Using the unnamed code with r2SCAN, we calculated the lattice parameter a, bulk modulus and transverse speed of sound of 9 crystals of space group P3m1 that contain nitrogen. Here are the numbers.

```
crystal    a (Å)  bulk modulus (GPa)  transverse speed of sound (km/s)
Al2GaN3     3.13               206.6                               5.4
TiNb2MoN4   2.90               321.9                               5.2
Zr2NbCN2    3.23               267.3                               4.8
TiMoN       3.00               247.0                               4.3
ZrMoN       3.17               221.0                               3.8
Ga3InN4     3.27               176.4                               3.8
HfMoN       3.14               237.2                               3.3
GaIn2N3     3.42               152.3                               3.1
MgHfN2      3.25               183.2                               3.1
```

The bulk modulus and the lattice parameter a mostly move in opposite directions here. A crystal with a higher bulk modulus usually has a smaller lattice parameter a. For Zr2NbCN2 against Al2GaN3 it works the other way: the higher bulk modulus belongs to Zr2NbCN2 (267.3 GPa against 206.6 GPa), but the lattice parameter a of Zr2NbCN2 is larger (3.23 Å against 3.13 Å). Of all the crystals listed, TiNb2MoN4 has the highest bulk modulus at 321.9 GPa, while GaIn2N3 has the lowest at 152.3 GPa. The series TiMoN 247.0 GPa, ZrMoN 221.0 GPa, HfMoN 237.2 GPa differs in one element only, taken further down the same group each time. The bulk modulus goes up at some steps and down at others.